## Elastic constant C11 and shear modulus computed for a set of crystals that contain calcium

For this entry we calculated the elastic constant C11 and shear modulus of 12 crystals that contain calcium, using PBEsol as implemented in VASP.

| crystal | structure | C11 (GPa) | shear modulus (GPa) |
|---|---|---|---|
| Ca2MgSbN | P4/mmm | 140.12 | 55.63 |
| Ca2BiI | P3m1 | 40.66 | 5.08 |
| CaClF | P4/nmm | 107.87 | 29.99 |
| CaCu5 | P6/mmm | 150.84 | 46.07 |
| CaWO3 | cubic perovskite | 435.04 | 49.91 |
| CaMg2Bi2 | P-3m1 | 72.73 | 24.00 |
| CaZn3O4 | P3m1 | 166.58 | 19.14 |
| CaMgS2 | R-3m | 125.13 | 43.97 |
| CaCd2SbP | P3m1 | 96.80 | 26.70 |
| Ca2InAgSe4 | I-42m | 45.07 | 4.34 |
| CaNbNO2 | P4mm | 255.63 | 46.67 |
| CaZnO2 | P-6m2 | 143.34 | 35.73 |

On the whole, the elastic constant C11 goes up as the shear modulus goes up. Expect some exceptions. An exception to watch for is CaMgS2. Its shear modulus of 43.97 GPa is above the 19.14 GPa of CaZn3O4, and still its elastic constant C11 (125.13 GPa) is lower than that of CaZn3O4 (166.58 GPa). No crystal in the table has a shear modulus above that of Ca2MgSbN (55.63 GPa) or below that of Ca2InAgSe4 (4.34 GPa).